Survey of crystals of space group R3m: elastic constant C11 and maximum zone-centre phonon frequency without LO shift

Below are 12 crystals of space group R3m with their elastic constant C11 and maximum zone-centre phonon frequency without LO shift. Every value comes from a PBEsol calculation in SIESTA.

```
crystal	C11 (GPa)	max. phonon at Γ, no LO shift (cm⁻¹)
MnCdSe2	78.2	223.61
AlSbP2	89.8	479.00
ZnCd3SeS3	100.1	305.91
MgPbSeS	100.2	235.29
Al2SbAs	110.6	358.57
SrCaNCl	116.7	416.77
MgGeSeS	119.2	260.95
Zn4CdS5	122.6	366.16
ZnAlAsS	125.4	408.91
Al2AsP	141.4	421.95
Al2PN	153.9	632.89
SiSnC2	331.2	812.29
```

The elastic constant C11 ranges from 78.2 GPa for MnCdSe2 to 331.2 GPa for SiSnC2. There is a tendency for the elastic constant C11 to be higher in crystals whose maximum zone-centre phonon frequency without LO shift is higher. Compare AlSbP2 with MgGeSeS: a higher maximum zone-centre phonon frequency without LO shift for AlSbP2 (479.00 cm⁻¹ against 260.95 cm⁻¹) comes with a lower elastic constant C11 (89.8 GPa against 119.2 GPa).